This section reports the Fermi velocity and density of states near the Fermi level of 13 crystals that contain tungsten. The values were computed at the LDA (VWN) level using FLEUR MaX-R8.1. Before these calculations, all structures were relaxed with PBEsol. Unlike the other columns, the mean atomic mass comes from the formula alone.

```
crystal  structure  mean atomic mass (u)  mean Fermi velocity (×10⁵ m/s)  DOS within 0.2 eV of the Fermi level (states/eV per atom)
ZrWN2        P-3m1                 75.77                           3.980                                                        0.3
TiNiCuW       P4mm                 88.49                           2.579                                                        0.8
WSiGe         I4mm                 94.85                           4.857                                                        0.2
TaWN2        P-6m2                 98.20                           5.543                                                        0.4
ZrWSi         P3m1                101.05                           4.099                                                        0.5
TiAlW2      P4/mmm                110.63                           4.040                                                        0.7
WMo3          P2/m                117.92                           7.227                                                        0.6
TiCuIrW       P4mm                121.87                           2.263                                                        0.8
WMo2     CdI2 type                125.25                           7.613                                                        0.6
AlW2          Fmmm                131.55                           5.607                                                        0.5
WMo           Imma                139.90                           7.138                                                        0.5
WMo           Cmmm                139.90                           7.777                                                        0.5
Pt2W          Immm                191.33                           5.691                                                        0.6
```

The table shows a tendency for the mean atomic mass to grow as the Fermi velocity grows. WSiGe and TiCuIrW run against this tendency. WSiGe has the higher Fermi velocity (4.857 ×10⁵ m/s against 2.263 ×10⁵ m/s), yet its mean atomic mass is lower (94.85 u against 121.87 u). The tendency is broken once more by WMo3 in comparison with AlW2. Of the two, WMo3 shows the higher Fermi velocity, 7.227 ×10⁵ m/s as opposed to 5.607 ×10⁵ m/s. Its mean atomic mass of 117.92 u is lower than that of AlW2, which is 131.55 u. The mean Fermi velocity is 7.439 ×10⁵ m/s for the 4 crystals that contain molybdenum. It is 4.295 ×10⁵ m/s for all other crystals in the table.